For 10 crystals that contain tin we have calculated the mean nearest-neighbour distance, formation energy and density of states at the Fermi level with PBE, and the runs were done in VASP. The results are tabulated below.

```
crystal,structure,mean nearest-neighbour distance (Å),formation energy (eV/atom),DOS at the Fermi level (states/eV per atom)
SiSn,NiAs type,2.848,0.402,0.51
CuAu3Sn4,P-3m1,2.763,-0.158,0.34
Ni6Sn2B,P-62m,2.282,-0.174,0.51
NiCu5Sn2,Pmm2,2.631,-0.023,0.35
V3Cu3Sn2,P-6m2,2.576,0.067,0.79
Ni6Sn2P,P-62m,2.344,-0.291,0.26
Pd2SnBi,P-6m2,2.807,-0.383,0.43
Mn3Cu3Sn2,P-6m2,2.639,0.111,0.84
Sr2SnPbO6,P4/mmm,2.244,-1.875,0.05
Au3Pd3Sn2,Pm,2.763,-0.277,0.42
```

- The highest density of states at the Fermi level in the table belongs to Mn3Cu3Sn2 (0.84 states/eV per atom), and the lowest to Sr2SnPbO6 (0.05 states/eV per atom).
- By and large, the formation energy rises with the density of states at the Fermi level. Crystals whose density of states at the Fermi level is higher tend to have a formation energy that is higher.
- It does not hold for Pd2SnBi against CuAu3Sn4: density of states at the Fermi level 0.43 states/eV per atom against 0.34 states/eV per atom, but formation energy -0.383 eV/atom against -0.158 eV/atom, so the formation energy of Pd2SnBi is lower.
- Likewise for Ni6Sn2B and NiCu5Sn2, where Ni6Sn2B has the higher density of states at the Fermi level of the two at 0.51 states/eV per atom (against 0.35 states/eV per atom for NiCu5Sn2) but a formation energy of -0.174 eV/atom, which is lower than the -0.023 eV/atom found for NiCu5Sn2.
- Splitting the table, the 4 crystals that contain copper average 0.58 states/eV per atom in density of states at the Fermi level, and the rest average 0.36 states/eV per atom.